# Survey of surface energy, minimum direct gap and electron affinity in films with (010) faces

Using the unnamed code with r2SCAN+rVV10, we computed the surface energy, minimum direct gap and electron affinity for a set of 16 films with (010) faces, listed in the table that follows.

```
crystal         crystal structure    film  surface energy (J/m²)  minimum direct gap (eV)  electron affinity (eV)
FeAsSe(010)                P2_1/c   5.8 Å                    1.4                      0.5                    4.69
ScAlN2(010)                Pna2_1  13.7 Å                    2.1                      3.0                    1.81
TaVO5(010)                 P2_1/m   7.5 Å                    0.8                      2.1                    4.94
Mg2ZnO3(010)                 Immm   8.6 Å                    1.2                      3.1                    2.06
MgZnO2(010)                Pmc2_1  11.2 Å                    1.6                      2.2                    3.03
LiInSe2(010)               Pna2_1   8.6 Å                    0.5                      2.3                    3.95
HfO2(010)                    Pnma   8.2 Å                    1.9                      4.4                    2.94
ScAl2InO6(010)             P2_1/c   5.1 Å                    1.3                      2.8                    3.55
HfSnO4(010)                  Cmmm  13.8 Å                    1.5                      2.5                    5.22
SrW2O6(010)                  C2/m   4.4 Å                    1.3                      3.2                    3.61
KCSN(010)                    Pbcm   6.6 Å                    0.3                      4.8                    1.58
HgP4(010)                  P2_1/c  10.4 Å                    0.8                      0.7                    4.42
SiGeN2O(010)                   Cm   4.5 Å                    2.4                      1.3                    5.34
PdS2(010)                    Pbca   5.6 Å                    0.6                      0.9                    4.97
TaGaO4(010)                  P2/c  16.7 Å                    1.7                      3.8                    4.10
NbAlO4(010)                  Pbcn  16.9 Å                    1.5                      3.2                    4.00
```

Sorting the table by minimum direct gap shows that the electron affinity mostly goes the other way, so a larger minimum direct gap tends to go with a smaller electron affinity. An exception to this trend shows up with TaGaO4(010) and MgZnO2(010). Although TaGaO4(010) has the larger minimum direct gap of the two (3.8 eV against 2.2 eV), its electron affinity is larger, at 4.10 eV against 3.03 eV. HfSnO4(010) and HgP4(010) break the pattern as well: HfSnO4(010) has the larger minimum direct gap (2.5 eV against 0.7 eV), yet its electron affinity is larger than that of HgP4(010) (5.22 eV against 4.42 eV). For the 3 entries that contain nitrogen, the mean electron affinity comes to 2.91 eV, while the remaining crystals average 3.96 eV. The electron affinity spans from 1.58 eV for KCSN(010) up to 5.34 eV for SiGeN2O(010).